**Surface energy and electron affinity of films that contain bismuth: calculated values**

We calculated the surface energy and electron affinity of 11 films that contain bismuth with LDA, using CP2K, and collected the results in the table below.

\begin{tabular}{lrrrr}
\hline
crystal & crystal structure & film & surface energy (J/m²) & electron affinity (eV) \\
\hline
NaBiS2(11-20) & R-3m & 6.0 Å & 0.823 & 4.30 \\
AlBBiAs(11-20) & R3m & 3.9 Å & 0.724 & 4.01 \\
CdBiS2Cl(001) & Pnma & 6.3 Å & 0.618 & 4.65 \\
CaZnBiF(100) & P4/nmm & 8.4 Å & 0.566 & 2.78 \\
BiPO4(100) & Cmcm & 10.5 Å & 0.556 & 4.72 \\
Bi2SO2(100) & I4/mmm & 3.8 Å & 0.537 & 3.84 \\
Bi2SeO2(101) & I4/mmm & 3.7 Å & 0.529 & 3.88 \\
BiSbTe2S(010) & Pm & 6.3 Å & 0.524 & 4.94 \\
Na3Bi(10-10) & P6\_3/mmc & 4.7 Å & 0.519 & 2.65 \\
InBi(110) & zinc blende & 9.5 Å & 0.401 & 4.08 \\
ZnBi(001) & Pbca & 8.2 Å & 0.297 & 4.25 \\
\hline
\end{tabular}

The calculations placed NaBiS2(11-20) at the top of the range in surface energy, with 0.823 J/m², and ZnBi(001) at the bottom, with 0.297 J/m². The surface energy and the electron affinity did not follow each other in any evident way. The crystals BiSbTe2S(010) and Na3Bi(10-10) had nearly the same surface energy (0.524 J/m² and 0.519 J/m²) but clearly different values of electron affinity (4.94 eV and 2.65 eV).